What follows is a table of density of states near the Fermi level and change in volume per atom for 7 point defects in crystals that contain gallium, computed with PBE in VASP.

```
crystal   crystal structure                      defect  DOS within 0.4 eV of the Fermi level (states/eV per atom)  change in volume (%)
V3Ga                  Pm-3n                      25% Hg                                                       1.32                  2.68
GaInSe2              P4/mmm  Sb-doped, cell of 32 atoms                                                       0.40                  0.80
YGa5Co               P4/mmm  Ca-doped, cell of 28 atoms                                                       0.35                  0.43
GaInSbP                 R3m  Pb-doped, cell of 28 atoms                                                       0.18                  1.46
AlGaPN                 Pmm2  Si-doped, cell of 32 atoms                                                       0.15                  0.67
AlGaAsN                Pmm2                    12.5% Si                                                       0.09                  0.46
Al3GaPN3               P3m1  Si-doped, cell of 32 atoms                                                       0.09                 -0.08
```

Mostly, the crystals with a higher density of states near the Fermi level also show a larger change in volume per atom. Against the tendency, Ca-doped YGa5Co and Si-doped AlGaPN stand the other way round in change in volume per atom: Ca-doped YGa5Co has the higher density of states near the Fermi level (0.35 states/eV per atom vs. 0.15 states/eV per atom), but a change in volume per atom of 0.43 %, which is smaller than 0.67 %. For Si-doped Al3GaPN3 the change in volume per atom is -0.08 %, the smallest in the set, whereas V3Ga with 25% Hg reaches 2.68 %, the largest. Mean change in volume per atom: 0.35 % for the 3 crystals that contain nitrogen, 1.34 % for all the others.